**Energy above the bulk, band gap, mean nearest-neighbour distance and layer spacing across a set of sheets that contain antimony**

The table summarizes PBE+D3(BJ) results from GPAW for the energy above the bulk, band gap, mean nearest-neighbour distance and layer spacing of 9 sheets that contain antimony.

```json
[
  {"crystal": "VSbC2", "form": "2 layers", "energy above the bulk (J/m²)": 0.46, "band gap (eV)": 0.3, "mean nearest-neighbour distance (Å)": 1.9995, "layer spacing (Å)": 6.9100},
  {"crystal": "HfSbCl", "form": "2 layers", "energy above the bulk (J/m²)": 0.42, "band gap (eV)": 0.0, "mean nearest-neighbour distance (Å)": 2.7398, "layer spacing (Å)": 7.5812},
  {"crystal": "InBi2SbS6", "form": "2 layers", "energy above the bulk (J/m²)": 0.39, "band gap (eV)": 1.0, "mean nearest-neighbour distance (Å)": 2.5667, "layer spacing (Å)": 8.8440},
  {"crystal": "InSbSe3", "form": "2 layers", "energy above the bulk (J/m²)": 0.41, "band gap (eV)": 0.4, "mean nearest-neighbour distance (Å)": 2.7661, "layer spacing (Å)": 9.2770},
  {"crystal": "BiSb3Te2Se4", "form": "2 layers", "energy above the bulk (J/m²)": 0.41, "band gap (eV)": 0.5, "mean nearest-neighbour distance (Å)": 2.8478, "layer spacing (Å)": 9.6276},
  {"crystal": "Sb2Te2S", "form": "3 layers", "energy above the bulk (J/m²)": 0.59, "band gap (eV)": 0.0, "mean nearest-neighbour distance (Å)": 2.8950, "layer spacing (Å)": 9.6486},
  {"crystal": "BiSbTe3", "form": "3 layers", "energy above the bulk (J/m²)": 0.47, "band gap (eV)": 0.3, "mean nearest-neighbour distance (Å)": 3.0532, "layer spacing (Å)": 10.0867},
  {"crystal": "LiSbSe2", "form": "2 layers", "energy above the bulk (J/m²)": 0.58, "band gap (eV)": 0.0, "mean nearest-neighbour distance (Å)": 2.6743, "layer spacing (Å)": 11.6153},
  {"crystal": "SrSbSe2F", "form": "2 layers", "energy above the bulk (J/m²)": 0.63, "band gap (eV)": 0.0, "mean nearest-neighbour distance (Å)": 2.5917, "layer spacing (Å)": 14.2768}
]
```

Of all entries, SrSbSe2F shows the largest layer spacing, 14.2768 Å, and VSbC2 the smallest, 6.9100 Å. The energy above the bulk and the layer spacing tend to rise together, with a higher energy above the bulk generally accompanied by a larger layer spacing. VSbC2 does not fit this tendency: its energy above the bulk is higher than that of InSbSe3 (0.46 J/m² against 0.41 J/m²), yet its layer spacing is smaller (6.9100 Å against 9.2770 Å). On average, the layer spacing comes to 11.1992 Å for the 4 crystals that contain selenium and to 8.6141 Å for the others.